Summary of density of states near the Fermi level and density across crystals that contain calcium

You'll find 10 crystals that contain calcium listed below together with their density of states near the Fermi level and density, each calculated with PBE using VASP 6.6.1. As is usual with PBE, volumes come out a little larger than measured, which makes the densities slightly too low. Whether all of these crystals can be made is not something calculations like these can settle. Some of them exist only on paper.

| crystal | structure | DOS within 0.2 eV of the Fermi level (states/eV per atom) | density (g/cm³) |
|---|---|---|---|
| Ca3GeAs | Pm-3m | 0.94 | 2.7 |
| CaSi | rock salt | 1.95 | 2.0 |
| CaAl2InAs | P3m1 | 0.39 | 3.8 |
| Ca2FeMoBi4 | P-4m2 | 0.63 | 8.3 |
| BaCa3S | Pm-3m | 0.96 | 2.5 |
| Ca2AgSi | Amm2 | 0.61 | 3.5 |
| Ca3GeP | Pm-3m | 0.92 | 2.4 |
| CaCuO2 | Cmcm | 0.18 | 4.3 |
| Ca2TiSbO6 | P4/mmm | 0.12 | 4.4 |
| Ca2Pd3Ge | R-3m | 0.31 | 6.8 |

The density ranges from 2.0 g/cm³ for CaSi up to 8.3 g/cm³ for Ca2FeMoBi4. On the whole, crystals with a higher density have a lower density of states near the Fermi level, though not without exceptions. The trend breaks down for Ca2FeMoBi4 and CaCuO2. Although Ca2FeMoBi4 has the higher density of the two (8.3 g/cm³ and 4.3 g/cm³), its density of states near the Fermi level is higher than that of CaCuO2 (0.63 states/eV per atom and 0.18 states/eV per atom).